Table of minimum direct gap, mean nearest-neighbour distance, electron affinity and ionisation energy for films with (110) faces

I calculated the minimum direct gap, mean nearest-neighbour distance, electron affinity and ionisation energy of 19 films with (110) faces with r2SCAN in GPAW, and the table below lists the results.

| crystal | crystal structure | film | minimum direct gap (eV) | mean nearest-neighbour distance (Å) | electron affinity (eV) | ionisation energy (eV) |
|---|---|---|---|---|---|---|
| LiCl(110) | rock salt | 5.4 Å | 5.34 | 2.49 | 1.3 | 6.66 |
| LiI(110) | rock salt | 4.3 Å | 4.56 | 2.71 | 1.8 | 6.36 |
| AlN(110) | zinc blende | 4.6 Å | 2.74 | 1.82 | 3.2 | 5.30 |
| SrCaTe2(110) | P4/mmm | 16.2 Å | 2.19 | 3.23 | 2.6 | 4.75 |
| CaSe(110) | rock salt | 10.4 Å | 2.12 | 2.90 | 2.3 | 4.46 |
| SrS(110) | rock salt | 8.5 Å | 2.74 | 2.90 | 1.6 | 4.34 |
| CdGeP2(110) | I-42d | 8.1 Å | 1.22 | 2.36 | 4.5 | 5.57 |
| BAs(110) | zinc blende | 15.2 Å | 1.74 | 2.05 | 4.7 | 5.28 |
| TlCuSe2(110) | I-42d | 4.1 Å | 0.40 | 2.40 | 4.6 | 4.99 |
| AlAs(110) | – | 14 Å, As at the surface | 1.72 | 2.44 | 4.4 | 5.61 |
| BeSiAs2(110) | I-42d | 3.8 Å | 1.70 | 2.23 | 4.3 | 5.85 |
| CsCl(110) | CsCl type | 14.1 Å | 5.17 | 3.55 | 0.5 | 5.68 |
| BP(110) | zinc blende | 20.8 Å | 1.69 | 1.95 | 5.1 | 5.67 |
| InAs(110) | zinc blende | 10.8 Å | 0.95 | 2.63 | 4.1 | 5.09 |
| CuBr(110) | zinc blende | 4.0 Å | 1.76 | 2.37 | 3.0 | 4.78 |
| Ti2Rh2AsP(110) | – | 8 Å, P at the surface | 0.19 | 2.44 | 3.8 | 4.04 |
| Ga2GeS(110) | I-42d | 7.9 Å | 1.41 | 2.40 | 3.9 | 5.14 |
| AlSb(110) | zinc blende | 8.8 Å | 1.61 | 2.65 | 4.0 | 5.13 |
| GaAs(110) | zinc blende | 6.1 Å | 1.15 | 2.45 | 4.7 | 5.29 |

Where the minimum direct gap is larger, the electron affinity tends to be smaller, with some exceptions. BAs(110) does not fit this: its minimum direct gap is larger than that of Ti2Rh2AsP(110) (1.74 eV against 0.19 eV), yet its electron affinity is larger (4.7 eV against 3.8 eV). The largest minimum direct gap here belongs to LiCl(110), at 5.34 eV. At the other end is Ti2Rh2AsP(110), with 0.19 eV.